Below you will find 18 films with (110) faces. Their work function and surface energy were calculated with PBEsol, and GPAW was the program used.

| crystal | crystal structure | film | work function (eV) | surface energy (J/m²) |
|---|---|---|---|---|
| HfTi2N3(110) | I4/mmm | 4.3 Å | 2.5 | 1.586 |
| ZnCu3(110) | Pmmm | 8.4 Å | 4.9 | 1.401 |
| SnSb(110) | rock salt | 17.2 Å | 4.4 | 0.497 |
| MgHgS2(110) | P4/mmm | 8.0 Å | 4.8 | 0.349 |
| Ti(110) | fcc | 8.6 Å | 3.4 | 2.059 |
| NiCu2(110) | fluorite | 11.4 Å | 4.9 | 1.493 |
| NiIrSi2(110) | Pmm2 | 4.5 Å | 5.1 | 1.395 |
| NiPtSiGe(110) | P4mm | 7.0 Å | 4.9 | 0.920 |
| Li(110) | fcc | 7.6 Å | 3.0 | 0.546 |
| AlSb(110) | Cmcm | 12.5 Å | 4.7 | 0.513 |
| Ti2N(110) | I4_1/amd | 4.4 Å | 3.3 | 2.995 |
| AlFe2Co(110) | P4/mmm | 3.8 Å | 4.7 | 2.275 |
| MnCo2Ge(110) | Heusler | 6.0 Å | 4.8 | 2.196 |
| TiCuRuW(110) | P4mm | 8.8 Å | 4.7 | 2.211 |
| Hf(110) | fcc | 14.0 Å | 3.4 | 1.936 |
| Al2CoIr(110) | P4/mmm | 6.2 Å | 5.0 | 2.341 |
| NiCu(110) | P4/mmm | 5.3 Å | 4.9 | 2.252 |
| Zr2ZnPd(110) | P4/mmm | 7.1 Å | 4.1 | 1.798 |

The largest work function belongs to NiIrSi2(110), at 5.1 eV. At the other end sits HfTi2N3(110), whose work function of 2.5 eV is the smallest in the table. In this set of crystals, the surface energy does not tell us much about the work function. The two show no clear connection.